**Formation energy and density of states near the Fermi level for crystals of space group P4/mmm**

Using r2SCAN+rVV10 as implemented in the unnamed code, the formation energy and density of states near the Fermi level were calculated for 15 crystals of space group P4/mmm. The results are shown below.

| crystal | formation energy (eV/atom) | DOS within 0.2 eV of the Fermi level (states/eV per atom) |
|---|---|---|
| Ti5Cu3 | −0.097 | 0.8 |
| CuW | 0.396 | 0.7 |
| Al5Fe3 | −0.211 | 0.5 |
| Hg4Te2SeS | −0.064 | 0.5 |
| TaVC2 | −0.630 | 0.5 |
| RhW | −0.158 | 0.4 |
| InNi2Cu | −0.063 | 0.3 |
| NiIrSn4 | −0.246 | 0.3 |
| ZnNiCu2 | −0.123 | 0.3 |
| BaZn4Si3 | −0.196 | 0.2 |
| AlCuPd2 | −0.624 | 0.2 |
| AlCuPt2 | −0.737 | 0.2 |
| TaPb2BiO6 | −1.675 | 0.2 |
| Ba2TaBiO6 | −2.665 | 0.1 |
| Sr2NbPbO6 | −2.543 | 0.1 |

On the whole, a higher density of states near the Fermi level goes with a higher formation energy in this table. A case that runs against it is Al5Fe3, whose density of states near the Fermi level of 0.5 states/eV per atom exceeds the 0.3 states/eV per atom of InNi2Cu, while its formation energy of −0.211 eV/atom is lower than the value for InNi2Cu, −0.063 eV/atom. Another exception is found when we compare TaVC2 with ZnNiCu2. The density of states near the Fermi level of TaVC2 is higher, 0.5 states/eV per atom against 0.3 states/eV per atom, but its formation energy is lower: −0.630 eV/atom for TaVC2 and −0.123 eV/atom for ZnNiCu2. If we separate the 3 crystals that contain oxygen from the rest, the mean formation energy is −2.294 eV/atom for the first group and −0.229 eV/atom for the second. The formation energy ranges from −2.665 eV/atom for Ba2TaBiO6 up to 0.396 eV/atom for CuW.